Band gaps of crystals that contain selenium

The table lists band gaps for 20 crystals that contain selenium, calculated with r2SCAN+D3(BJ) in GPAW. The crystal structures used here had been relaxed beforehand with PBE+D3(BJ). The mean atomic mass is not a result of the calculations, but follows directly from the chemical formula.

```
crystal             mean atomic mass (u)  band gap (eV)
Al8Se7S (P3m1)                      50.0           1.51
AlGaIn4Se3S3 (Cm)                   74.1           1.70
Bi2Sb2Se3S3 (R3m)                   99.5           0.51
Ga2TeSe (Cm)                        86.5           0.18
SnSeS (P1)                          76.6           1.00
Al2SeS (P-3m1)                      41.2           1.53
LiSe2ClO2 (Imm2)                    38.7           0.89
SiSeS (Pbcm)                        46.4           2.34
Ga8Se7S (P3m1)                      71.4           1.26
Ga4TeSe3 (P3m1)                     80.4           0.87
InSe (NiAs type)                    96.9           0.00
Ga5InSe4S2 (Cm)                     70.3           1.35
SnSeS (Cm)                          76.6           1.04
GaInSe2 (C2/m)                      85.6           1.00
MgIn2Se4 (I-42d)                    81.4           1.47
GeSe2 (Ibam)                        76.9           0.87
SbSeBr (Pnma)                       93.5           1.49
BiSe (P-3m1)                       144.0           0.00
AlGa4In3Se8 (P3m1)                  80.1           1.07
InSe (rock salt)                    96.9           0.00
```

- The 9 crystals that contain sulfur have a mean band gap of 1.36 eV, compared with 0.71 eV for the others.
- On the whole, mean atomic mass and band gap move in opposite directions here: where the mean atomic mass is higher, the band gap is mostly smaller.
- A departure from this pattern is seen for SbSeBr and LiSe2ClO2. Their mean atomic masses are 93.5 u and 38.7 u, so SbSeBr has the higher mean atomic mass, but the band gaps are 1.49 eV and 0.89 eV, so the band gap of SbSeBr is larger.